Table of formation energy and longitudinal speed of sound for crystals that contain gallium

For this exercise we computed the formation energy and longitudinal speed of sound of 7 crystals that contain gallium with PBEsol, using VASP 6.6.1, and collected the results in the following table.

| crystal | formation energy (eV/atom) | longitudinal speed of sound (km/s) |
|---|---|---|
| LiGaO2 (R-3m) | -2.0774 | 6.89 |
| Ga2InCuO4 (P-6m2) | -1.4729 | 6.03 |
| Ti3GaN4 (Pm-3m) | -1.3881 | 8.75 |
| Al2GaAsP2 (P3m1) | -0.4642 | 6.44 |
| GaInCdTe4 (P222) | -0.3076 | 2.96 |
| Al2GaBAs4 (P-42m) | -0.1760 | 5.79 |
| AlGa2In3Sb6 (P31m) | -0.0646 | 3.79 |

Of all the crystals here, AlGa2In3Sb6 has the highest formation energy (-0.0646 eV/atom), while LiGaO2 has the lowest (-2.0774 eV/atom). If you plot the formation energy against the longitudinal speed of sound, most points follow a falling trend, so a higher longitudinal speed of sound usually means a lower formation energy. Contrary to this tendency, Ti3GaN4 has a higher longitudinal speed of sound than LiGaO2 (8.75 km/s against 6.89 km/s), while its formation energy is higher (-1.3881 eV/atom against -2.0774 eV/atom). Grouping the crystals gives the following means for the formation energy: -0.2349 eV/atom for the 3 that contain aluminium, and -1.3115 eV/atom for the remainder.